## Crystals that contain nickel compared by maximum zone-centre phonon frequency without LO shift, minimum optical phonon frequency and mean nearest-neighbour distance

For 10 crystals that contain nickel we calculated the maximum zone-centre phonon frequency without LO shift, minimum optical phonon frequency and mean nearest-neighbour distance with PBE, using VASP 6.6.1. The results are collected in the table below. Unlike the other columns, the mean atomic mass needs no calculation, since the formula alone determines it.

| crystal | structure | max. phonon at Γ, no LO shift (cm⁻¹) | mean atomic mass (u) | min. optical phonon at Γ (cm⁻¹) | mean nearest-neighbour distance (Å) |
|---|---|---|---|---|---|
| MgNi3C | Pm-3m | 568 | 42 | 139.1 | 2.07 |
| NiSi3P4 | I-42m | 488 | 33 | 135.5 | 2.21 |
| NbNiSi | half-Heusler | 294 | 60 | 250.6 | 2.45 |
| Al4NiCu | P4/mmm | 359 | 38 | 98.7 | 2.47 |
| Ni2W | I4/mmm | 251 | 100 | 135.4 | 2.53 |
| Zn2NiPd | P4/mmm | 215 | 74 | 139.2 | 2.56 |
| TiCoNiMo | F-43m | 230 | 65 | 165.7 | 2.57 |
| VNiPt | Imm2 | 241 | 102 | 144.6 | 2.61 |
| GaNi3Hg2 | P4/mmm | 202 | 108 | 59.4 | 2.62 |
| NiAuSnBi | P3m1 | 182 | 146 | 71.3 | 2.69 |

Of the crystals listed, NiAuSnBi has the largest mean nearest-neighbour distance (2.69 Å) and MgNi3C has the smallest mean nearest-neighbour distance (2.07 Å). Sorting by mean nearest-neighbour distance and by maximum zone-centre phonon frequency without LO shift gives broadly opposite orders, since crystals with a larger mean nearest-neighbour distance tend to have a lower maximum zone-centre phonon frequency without LO shift. VNiPt and Zn2NiPd go against this tendency. The mean nearest-neighbour distance of VNiPt (2.61 Å) is larger than that of Zn2NiPd (2.56 Å), yet its maximum zone-centre phonon frequency without LO shift (241 cm⁻¹) is higher than the maximum zone-centre phonon frequency without LO shift of Zn2NiPd (215 cm⁻¹).